# Calculated values of effective hole mass and effective electron mass, crystals that contain sulfur

Values of effective hole mass and effective electron mass were calculated for 15 crystals that contain sulfur using r2SCAN+D4 in VASP 6.6.1 and are tabulated here. All structures had previously been relaxed with PBE+D3(BJ). Mean atomic masses are taken from the chemical formulas, not from the calculations.

```
crystal             hole mass (mₑ)  mean atomic mass (u)  electron mass (mₑ)
MgAl2S4 (R-3m)               0.953                  29.5                 0.5
AlInS3 (Cm)                  0.780                  47.6                 0.4
InBi3Se3S3 (R3m)             0.499                 107.5                 0.2
GaInS2 (P-6m2)               0.406                  62.2                 0.2
AlGaIn2Se2S2 (Pm)            0.363                  68.6                 0.2
AlGa3In4Se4S4 (Pm)           0.338                  71.2                 0.2
In2SeS (P-6m2)               0.259                  85.2                 0.1
In2SeS (P-3m1)               0.251                  85.2                 0.1
In4Se3S (Pmn2_1)             0.238                  91.0                 0.1
In4Se3S (P3m1)               0.217                  91.0                 0.1
In6TeSe4S (Cm)               0.216                  97.0                 0.1
Bi2Sb2Se5S (Pm)              0.195                 108.8                 0.2
Bi4Se5S (C2/m)               0.149                 126.3                 0.1
BiSbTe2S (R3m)               0.135                 123.6                 0.4
Bi2Te2S (R-3m)               0.086                 141.0                 0.1
```

The largest and smallest values of effective hole mass are found for MgAl2S4 (0.953 mₑ) and Bi2Te2S (0.086 mₑ) respectively. Crystals with a larger effective hole mass tend to have a lower mean atomic mass, though not without exception. One exception is InBi3Se3S3 compared with In2SeS (P-3m1). Its effective hole mass of 0.499 mₑ exceeds the 0.251 mₑ of In2SeS (P-3m1), while its mean atomic mass of 107.5 u is higher than the 85.2 u of In2SeS (P-3m1).